Lattice parameter a and density across crystals with the half-Heusler structure

For 12 crystals with the half-Heusler structure, the lattice parameter a and density given here were computed with CHGNet 0.3.0, using the chgnet package. The mean atomic mass needs no calculation of this kind, since it is fixed by the formula of each crystal.

| crystal | a (Å) | mean atomic mass (u) | density (g/cm³) |
|---|---|---|---|
| YPtBi | 6.7635 | 164 | 10.58 |
| DyPtBi | 6.7505 | 189 | 12.23 |
| ErAuSn | 6.7046 | 161 | 10.64 |
| ScPdSb | 6.3985 | 91 | 6.93 |
| MnPtSb | 6.2600 | 124 | 10.07 |
| ZrCoBi | 6.2545 | 120 | 9.75 |
| MnIrSb | 6.1547 | 123 | 10.51 |
| ScNiSb | 6.1302 | 75 | 6.50 |
| MnNiSb | 5.9223 | 78 | 7.53 |
| ZrSO | 5.7852 | 46 | 4.78 |
| HfSO | 5.7475 | 76 | 7.93 |
| TiSO | 5.4534 | 32 | 3.93 |

Of the crystals in the table, YPtBi has the largest lattice parameter a, at 6.7635 Å, and TiSO has the smallest, at 5.4534 Å. Sorting the table by lattice parameter a shows the mean atomic mass changing in the same direction in most cases, if not in all. Not every pair follows it, however. For ScPdSb the lattice parameter a is 6.3985 Å and for MnIrSb it is 6.1547 Å, so ScPdSb has the larger lattice parameter a, but its mean atomic mass of 91 u is lower than the 123 u found for MnIrSb. The lattice parameter a follows no steady course down the group in the series TiSO 5.4534 Å, ZrSO 5.7852 Å, HfSO 5.7475 Å. Separating out the 3 crystals that contain sulfur gives a mean lattice parameter a of 5.6620 Å for that group and 6.3710 Å for the remainder.